Sheets that contain sulfur and their electron affinity, layer spacing, effective hole mass and minimum direct gap

The calculations used rev-vdW-DF2 in VASP and cover 9 sheets that contain sulfur. For each, the table gives the electron affinity, layer spacing, effective hole mass and minimum direct gap.

```
crystal         form  electron affinity (eV)  layer spacing (Å)  hole mass (mₑ)  minimum direct gap (eV)
Bi2Sb2Te5S  2 layers                     4.7              10.19           0.263                    0.473
WMoTe2S2    2 layers                     4.0               6.89           1.816                    1.253
ZnPS3       2 layers                     4.2               6.45           0.486                    2.432
Hf2Se3S     2 layers                     5.3               6.12           0.189                    0.557
SnPS3       2 layers                     4.3               6.41           0.522                    1.734
MoS2        5 layers                     4.6               6.22           0.804                    1.694
Hf3Se5S     2 layers                     5.2               6.14           0.192                    1.315
WSeS        4 layers                     3.8               6.34           0.731                    1.698
SnS2        2 layers                     5.5               5.88           0.441                    1.634
```

WMoTe2S2 shows the largest effective hole mass, 1.816 mₑ. At the other end, Hf2Se3S has the smallest effective hole mass, 0.189 mₑ. In most cases, the crystals with the larger effective hole mass have the smaller electron affinity. The tendency does not hold for MoS2 and ZnPS3. Although MoS2 has a larger effective hole mass, 0.804 mₑ compared with 0.486 mₑ, its electron affinity of 4.6 eV is larger than the 4.2 eV of ZnPS3. The same kind of deviation occurs for SnS2 and Hf3Se5S. SnS2 shows the larger effective hole mass of the two, 0.441 mₑ compared with 0.192 mₑ. Its electron affinity is still larger than that of Hf3Se5S, 5.5 eV compared with 5.2 eV.